For 15 crystals of space group P3m1 that contain selenium, the formation energy, mean nearest-neighbour distance and maximum zone-centre phonon frequency without LO shift were computed at the MACE-MPA-0+D3(BJ) level with MACE. The values are given in the table. The calculations did not show that all of the crystals can be prepared. Some of them exist only on paper.

| crystal | formation energy (eV/atom) | mean nearest-neighbour distance (Å) | max. phonon at Γ, no LO shift (cm⁻¹) |
|---|---|---|---|
| TiSn2Se3S3 | −0.7124 | 2.57 | 336.89 |
| GaTlSeS | −0.3646 | 2.54 | 286.75 |
| Mg3SeS2 | −1.4044 | 2.47 | 370.91 |
| Ga2In2Se3S | −0.5477 | 2.53 | 291.90 |
| GaIn3Se4 | −0.5154 | 2.62 | 253.07 |
| Ga7InSe8 | −0.5800 | 2.48 | 289.79 |
| Sn3Se4S2 | −0.4489 | 2.66 | 305.01 |
| In4Te2SeS | −0.3814 | 2.72 | 239.38 |
| Tl8TeSe4S3 | −0.1298 | 2.71 | 228.63 |
| Hf5SeS9 | −1.6689 | 2.54 | 331.78 |
| CdPbTeSe | −0.3337 | 2.79 | 158.86 |
| Hg3SeS2 | −0.1976 | 2.58 | 263.53 |
| Al4TeSe2S | −0.5899 | 2.46 | 416.91 |
| Sn3Se2S4 | −0.4952 | 2.61 | 336.60 |
| Zr5SeS9 | −1.6064 | 2.57 | 316.68 |

The extremes of the formation energy were −0.1298 eV/atom for Tl8TeSe4S3 and −1.6689 eV/atom for Hf5SeS9. In general, a higher maximum zone-centre phonon frequency without LO shift went together with a lower formation energy, although not in every case. Against this tendency, the maximum zone-centre phonon frequency without LO shift of Al4TeSe2S (416.91 cm⁻¹) exceeded that of Hf5SeS9 (331.78 cm⁻¹), while the formation energy of Al4TeSe2S, at −0.5899 eV/atom, was higher than that of Hf5SeS9, at −1.6689 eV/atom. For Hf5SeS9 and Sn3Se2S4, the maximum zone-centre phonon frequency without LO shift was almost equal (331.78 cm⁻¹ against 336.60 cm⁻¹), whereas the formation energy differed clearly (−1.6689 eV/atom against −0.4952 eV/atom).